This table collects calculated formation energies for 12 crystals that contain tellurium. The calculations used PBE+D3(BJ) and were carried out in GPAW. The column for mean atomic mass is derived from the formula of each crystal and involves no calculation.

| crystal | structure | mean atomic mass (u) | formation energy (eV/atom) |
|---|---|---|---|
| Bi8TeSe5 | P2/m | 156.7 | -0.2509 |
| TaTe2 | C2/m | 145.4 | -0.3758 |
| Bi2Sb2Te5Se | P2/m | 137.8 | -0.1908 |
| WMoTe4 | C2/m | 131.7 | -0.1845 |
| CeTe3 | Cmcm | 130.7 | -0.9856 |
| Zr2HfSnTe8 | P2/m | 125.0 | -0.6425 |
| NbW3Te4Se2S2 | Pm | 114.7 | -0.4596 |
| Mo2Te3Se | Pm | 108.9 | -0.3305 |
| Re2W2TeSe3S4 | Pm | 102.7 | -0.4597 |
| ZrTeSe | Pm | 99.3 | -1.1027 |
| ZrSnTe2S2 | P3m1 | 88.2 | -0.7660 |
| VTeBrCl | Imm2 | 73.5 | -0.7230 |

Ranked by formation energy, the crystals largely follow the same ranking in mean atomic mass, but the match is not exact. Re2W2TeSe3S4 is an exception to this: its formation energy is higher than that of CeTe3 (-0.4597 eV/atom against -0.9856 eV/atom), yet its mean atomic mass is lower (102.7 u against 130.7 u). Likewise, WMoTe4 has a higher formation energy than Bi8TeSe5 (-0.1845 eV/atom and -0.2509 eV/atom), while its mean atomic mass of 131.7 u is lower than the 156.7 u found for Bi8TeSe5. Of the crystals listed, 3 contain zirconium. Their mean formation energy is -0.8371 eV/atom, while the others average -0.4400 eV/atom. Of the crystals in the table, WMoTe4 has the highest formation energy, at -0.1845 eV/atom, and ZrTeSe has the lowest formation energy, at -1.1027 eV/atom.

Not every crystal here is known to be makeable. Some exist only on paper, and calculations of this kind do not settle the question.